**Ionisation energy, band gap and electron affinity computed for films that contain oxygen**

Listed below are 19 films that contain oxygen together with their ionisation energy, band gap and electron affinity. All values were obtained from r2SCAN calculations performed in VASP 6.6.1. All calculations start from structures previously relaxed with PBEsol.

```
crystal          crystal structure                     film  ionisation energy (eV)  band gap (eV)  electron affinity (eV)
GeSnO4(001)                 P2_1/c                   10.2 Å                    7.63           1.53                     6.1
CdO(11-20)                wurtzite                    9.1 Å                    6.07           0.88                     5.2
ZnSiO3(100)                   C2/m                   11.8 Å                    6.64           2.02                     4.6
MgTa2O6(001)              P4_2/mnm                   18.4 Å                    7.78           3.16                     4.6
Cd2As2SeO6(110)                  –  11 Å, Se at the surface                    6.66           2.09                     4.6
TaNO(001)                     C2/m                   12.8 Å                    6.26           1.97                     4.3
SiGeO4(001)                 P2_1/c                    9.3 Å                    7.56           3.29                     4.3
CO2(0001)                   P3_121                    7.7 Å                    9.68           6.01                     3.7
NaCo2AgO4(010)                C2/m                    5.7 Å                    3.93           0.69                     3.2
ZrTiO4(100)                 Pmn2_1                    3.9 Å                    7.92           4.73                     3.2
LuTaO4(010)                   P2/c                    5.4 Å                    8.09           5.19                     2.9
Lu2Si2O7(110)                 C2/m                   15.9 Å                    6.93           4.71                     2.2
Y2Si3N4O3(100)             P-42_1m                    3.8 Å                    5.19           3.12                     2.1
Gd2O3(0001)                  P-3m1                   11.7 Å                    6.14           4.16                     2.0
K2PdO2(010)                   Immm                    7.9 Å                    2.19           0.30                     1.9
ZrHfO4(100)                   Pmmn                    5.4 Å                    4.88           3.01                     1.9
HfO2(100)                 P4_2/nmc                    7.1 Å                    6.04           4.24                     1.8
SrO(110)                 rock salt                    5.4 Å                    2.90           1.46                     1.4
NaHO(010)                   P2_1/m                    6.7 Å                    4.32           3.23                     1.1
```

Across the table, the ionisation energy mostly rises with the band gap, though not in every case. HfO2(100) and GeSnO4(001) run against the tendency: with a band gap of 4.24 eV against 1.53 eV, HfO2(100) has the larger band gap, whereas its ionisation energy, 6.04 eV against 7.63 eV, is lower. Of the crystals listed, CO2(0001) has the largest band gap (6.01 eV) and K2PdO2(010) the smallest (0.30 eV).